## Calculated formation energy, mean nearest-neighbour distance and minimum direct gap of crystals of space group Pm

The table lists the formation energy, mean nearest-neighbour distance and minimum direct gap of 9 crystals of space group Pm, calculated with r2SCAN+rVV10 in the unnamed plane-wave code. The mean atomic mass needs no calculation of the crystal. The formula gives it.

```
crystal      formation energy (eV/atom)  mean nearest-neighbour distance (Å)  mean atomic mass (u)  minimum direct gap (eV)
AlGa4In3Sb8                       -0.19                                2.675                101.53                      0.2
Sb4Te4SeS                         -0.16                                2.809                110.85                      0.4
Ga2Bi2Te3S3                       -0.34                                2.649                103.64                      0.5
Al2Bi2Te3S3                       -0.51                                2.622                 95.09                      0.8
In2Bi2Te3S3                       -0.44                                2.748                112.66                      0.8
GaIn3Se3S                         -0.67                                2.522                 85.39                      0.9
CrMoSO5                           -1.57                                1.713                 32.50                      1.4
CrMoO6                            -1.83                                1.657                 30.49                      2.7
WMo3O12                           -2.12                                1.761                 41.48                      2.8
```

The mean nearest-neighbour distance ranges from 1.657 Å for CrMoO6 to 2.809 Å for Sb4Te4SeS. Crystals with a larger mean nearest-neighbour distance mostly have a higher mean atomic mass. The tendency does not hold for AlGa4In3Sb8 against Ga2Bi2Te3S3. With a mean nearest-neighbour distance of 2.675 Å against 2.649 Å, AlGa4In3Sb8 still has a mean atomic mass of 101.53 u, which is lower than the 103.64 u of Ga2Bi2Te3S3. The mean nearest-neighbour distance grows at every step along Al2Bi2Te3S3 2.622 Å, Ga2Bi2Te3S3 2.649 Å, In2Bi2Te3S3 2.748 Å, where one element moves down its group.